Density of states near the Fermi level and lattice parameter c in crystals of space group Fddd, calculated values

The table lists the density of states near the Fermi level and lattice parameter c of 11 crystals of space group Fddd, calculated with r2SCAN in VASP.

| crystal | DOS within 0.2 eV of the Fermi level (states/eV per atom) | c (Å) |
|---|---|---|
| In2Ru | 0.115 | 9.5165 |
| TaSi2 | 0.231 | 8.6012 |
| ThOs2B2 | 0.280 | 10.1501 |
| HfSi2 | 0.286 | 8.8823 |
| ZrSi2 | 0.308 | 8.9554 |
| TiGe2 | 0.333 | 8.7587 |
| TiSi2 | 0.346 | 8.5351 |
| VSi2 | 0.422 | 8.3650 |
| Mo | 0.691 | 8.8955 |
| V | 1.235 | 8.9304 |
| Ti | 1.922 | 9.3600 |

Ti has the highest density of states near the Fermi level in the table (1.922 states/eV per atom). The lowest belongs to In2Ru (0.115 states/eV per atom). Sorting the table by lattice parameter c leaves the density of states near the Fermi level without a clear pattern. The series TiSi2 0.346 states/eV per atom, ZrSi2 0.308 states/eV per atom, HfSi2 0.286 states/eV per atom changes a single element down its group, and the density of states near the Fermi level decreases throughout. With almost equal lattice parameter c, 8.8823 Å for HfSi2 and 8.9304 Å for V, the two differ clearly in density of states near the Fermi level: 0.286 states/eV per atom against 1.235 states/eV per atom.